# Data memo: elastic constant C44, Young's modulus, lattice parameter a and formation energy of crystals with the Heusler structure

Below are calculated values of elastic constant C44, Young's modulus, lattice parameter a and formation energy for 10 crystals with the Heusler structure. All calculations used SevenNet-l3i5 in SevenNet 0.13.0.

| crystal | C44 (GPa) | Young's modulus (GPa) | a (Å) | formation energy (eV/atom) |
|---|---|---|---|---|
| TiAlRu2 | 39 | 132.4 | 6.096 | −0.78 |
| VAlFe2 | 64 | 150.5 | 5.708 | −0.47 |
| ZrAlCu2 | 35 | 78.5 | 6.245 | −0.37 |
| TiTaFe2 | 48 | 127.3 | 6.031 | −0.34 |
| MgNi2Sn | 50 | 62.2 | 6.159 | −0.29 |
| ScTaFe2 | 43 | 135.0 | 6.154 | −0.25 |
| CrAlFe2 | 80 | 161.3 | 5.670 | −0.24 |
| MgScCu2 | 34 | 85.1 | 6.358 | −0.23 |
| Fe2CoNi | 165 | 141.9 | 5.561 | −0.07 |
| Cr2CoPb | 49 | 82.8 | 6.250 | 0.61 |

The Young's modulus ranges from 62.2 GPa for MgNi2Sn to 161.3 GPa for CrAlFe2. Crystals with a higher Young's modulus mostly have a smaller lattice parameter a. Compare MgScCu2 and MgNi2Sn. The Young's modulus is 85.1 GPa for MgScCu2 and 62.2 GPa for MgNi2Sn, and the lattice parameter a is 6.358 Å for MgScCu2 and 6.159 Å for MgNi2Sn. The crystal with the higher Young's modulus thus has the larger lattice parameter a, against the tendency. For the 5 crystals that contain iron, the mean Young's modulus is 143.2 GPa, compared with 88.2 GPa for the others.